## A table of Debye temperature, elastic constant C12, longitudinal speed of sound and shear modulus for crystals that contain mercury

Each row of the table below is one of 9 crystals that contain mercury. The columns give the Debye temperature, elastic constant C12, longitudinal speed of sound and shear modulus, which we calculated with r2SCAN in VASP 6.6.1.

```
crystal,elastic Debye temperature (K),C12 (GPa),longitudinal speed of sound (km/s),shear modulus (GPa)
Cu2HgI4 (I-42m),127.3,19.9,2.3,9.0
LaCdHg2 (Heusler),145.1,53.4,2.8,17.2
HgSe (zinc blende),143.2,45.5,3.0,13.6
Hg2SeS (P3m1),149.2,46.7,3.1,13.8
MgHg2Te2S (P3m1),154.0,33.9,3.1,13.2
MgCdHgSe3 (P3m1),182.3,40.5,3.6,15.4
Cd5HgSeS5 (P31m),196.0,51.7,3.9,15.9
CdHgS2 (P4/mmm),229.9,57.2,3.9,26.9
MgHgGe2As4 (I-4),265.1,47.4,4.3,30.3
```

Looking down the shear modulus column, we found the largest value for MgHgGe2As4 (30.3 GPa) and the smallest for Cu2HgI4 (9.0 GPa). When we sorted the crystals by shear modulus, the elastic constant C12 mostly rose along with it: where the shear modulus was higher, the elastic constant C12 was usually higher too. The trend breaks for MgHgGe2As4 and LaCdHg2. Although the shear modulus of MgHgGe2As4 is higher (30.3 GPa, compared with 17.2 GPa for LaCdHg2), the elastic constant C12 of MgHgGe2As4 is lower (47.4 GPa, compared with 53.4 GPa).